### Calculated mean nearest-neighbour distances for crystals that contain aluminium

Table of mean nearest-neighbour distances for 10 crystals that contain aluminium. The calculations were done in Quantum ESPRESSO with vdW-DF3-opt2. The mean atomic mass is not a calculated result. It follows directly from the formula.

| crystal | structure | mean nearest-neighbour distance (Å) | mean atomic mass (u) |
|---|---|---|---|
| ScAl2B3N6 | P31m | 1.6602 | 18 |
| Al3B3Sb2PN3 | P31m | 1.8310 | 36 |
| AlBiO3 | R3c | 1.9846 | 57 |
| LaAlO3 | R-3c | 2.0291 | 43 |
| AlGaPN | P3m1 | 2.0439 | 35 |
| AlWS4 | Cmmm | 2.3586 | 57 |
| Al4P3N | Pm-3m | 2.4385 | 27 |
| AlRu | CsCl type | 2.5882 | 64 |
| AlIn2Sb3 | Imm2 | 2.7321 | 104 |
| AlPt3 | Cu3Au type | 2.7584 | 153 |

Roughly speaking, mean atomic mass follows mean nearest-neighbour distance: a larger mean nearest-neighbour distance mostly goes with a higher mean atomic mass. Al4P3N and AlBiO3 don't fit this. The mean nearest-neighbour distance of Al4P3N is larger (2.4385 Å vs. 1.9846 Å), but its mean atomic mass of 27 u is lower than the 57 u of AlBiO3.